## Calculated mean nearest-neighbour distance, transverse speed of sound, longitudinal speed of sound and Young's modulus for crystals of space group Amm2

Calculations with PET-OMAD-S in UPET provide the mean nearest-neighbour distance, transverse speed of sound, longitudinal speed of sound and Young's modulus of 9 crystals of space group Amm2, which are given in the table below.

| crystal | mean nearest-neighbour distance (Å) | transverse speed of sound (km/s) | longitudinal speed of sound (km/s) | Young's modulus (GPa) |
|---|---|---|---|---|
| CsK5S6 | 2.6531 | 2.1 | 3.69 | 25.07 |
| Y2GaSn2Sb | 2.9892 | 1.9 | 3.75 | 62.95 |
| Sc3Ta3AlGaN2 | 2.2827 | 2.9 | 5.19 | 184.74 |
| Al4BiP3 | 2.4125 | 2.9 | 5.42 | 82.02 |
| Zr5HfAl2N2 | 2.3706 | 3.3 | 5.70 | 190.81 |
| NbWO5 | 1.9130 | 3.3 | 6.86 | 185.00 |
| VWSi3Ge | 2.5694 | 4.2 | 6.87 | 347.41 |
| ScZr3B2C4 | 1.7953 | 4.2 | 7.38 | 243.55 |
| Si7Ge | 2.3562 | 4.2 | 7.40 | 123.49 |

In general, a higher transverse speed of sound goes together with a higher Young's modulus. Si7Ge and Zr5HfAl2N2 form an exception: with transverse speed of sound values of 4.2 km/s and 3.3 km/s, the Young's modulus of Si7Ge (123.49 GPa) is lower than that of Zr5HfAl2N2 (190.81 GPa). VWSi3Ge shows the highest Young's modulus in the table (347.41 GPa), while the lowest belongs to CsK5S6 (25.07 GPa).

Some of these crystals exist only on paper, and calculations of this kind do not show whether all of them can be made.